### Outward shift of the neighbours and maximum shift of a host atom in a set of point defects in crystals that contain oxygen

Using UPET with PET-OMat-S, we calculated the outward shift of the neighbours and maximum shift of a host atom for 16 point defects in crystals that contain oxygen. The table shows what came out.

```
crystal     crystal structure                                             defect  mean outward shift of neighbours (Å)  max. shift of a host atom (Å)
TaAgO3                   R-3c                       Ta vacancy, cell of 39 atoms                                  0.20                          0.995
TiPbBi2O6                  R3         Bi vacancy (site 2 of 2), cell of 29 atoms                                  0.27                          0.491
MgCdSn2O6                  R3         Sn vacancy (site 2 of 2), cell of 39 atoms                                  0.28                          0.484
Na2Cu2TeO6               C2/m                Te-on-Cu antisite, cell of 33 atoms                                  0.16                          0.482
CaFeSeO                  Pnma                       Ca vacancy, cell of 31 atoms                                  0.42                          0.478
LaYTa2O8                   P2         Ta vacancy (site 1 of 2), cell of 23 atoms                                  0.23                          0.469
TiZn2O4                P4_122                       Ti vacancy, cell of 27 atoms                                  0.27                          0.417
Ag2O3                    Fdd2                       Ag vacancy, cell of 29 atoms                                  0.00                          0.315
AlGaO3                     Cm         Ga vacancy (6-fold site), cell of 29 atoms                                  0.16                          0.303
ZrHfSi2O8               I-4m2  Hf-on-Si antisite (site 1 of 2), cell of 36 atoms                                  0.23                          0.253
MgRh2O4                spinel                       Mg vacancy, cell of 27 atoms                                  0.14                          0.147
MgGaInO4                  R3m                In-on-Ga antisite, cell of 28 atoms                                  0.13                          0.137
GaInCu2O4               P-3m1                Ga-on-Cu antisite, cell of 32 atoms                                  0.03                          0.087
AlGaGeO5                   Pc  Ge-on-Ga antisite (6-fold site), cell of 32 atoms                                 −0.05                          0.076
Mg3Zn2O5               I4/mmm  Zn-on-Mg antisite (site 2 of 2), cell of 50 atoms                                  0.03                          0.030
ZrHfO4                 I4_1/a                Zr-on-Hf antisite, cell of 24 atoms                                  0.02                          0.016
```

As a rule of thumb for this table, the maximum shift of a host atom is larger in crystals whose outward shift of the neighbours is larger. The Ca vacancy in CaFeSeO and the Ta vacancy in TaAgO3 go against this. Although the Ca vacancy in CaFeSeO has the larger outward shift of the neighbours of the two, 0.42 Å against 0.20 Å, its maximum shift of a host atom is smaller, 0.478 Å against 0.995 Å. The largest outward shift of the neighbours belongs to the Ca vacancy in CaFeSeO (0.42 Å). The smallest outward shift of the neighbours belongs to the Ge-on-Ga antisite in AlGaGeO5 (−0.05 Å). Taking only the 4 crystals that contain gallium, we get a mean outward shift of the neighbours of 0.07 Å. The other crystals give 0.19 Å.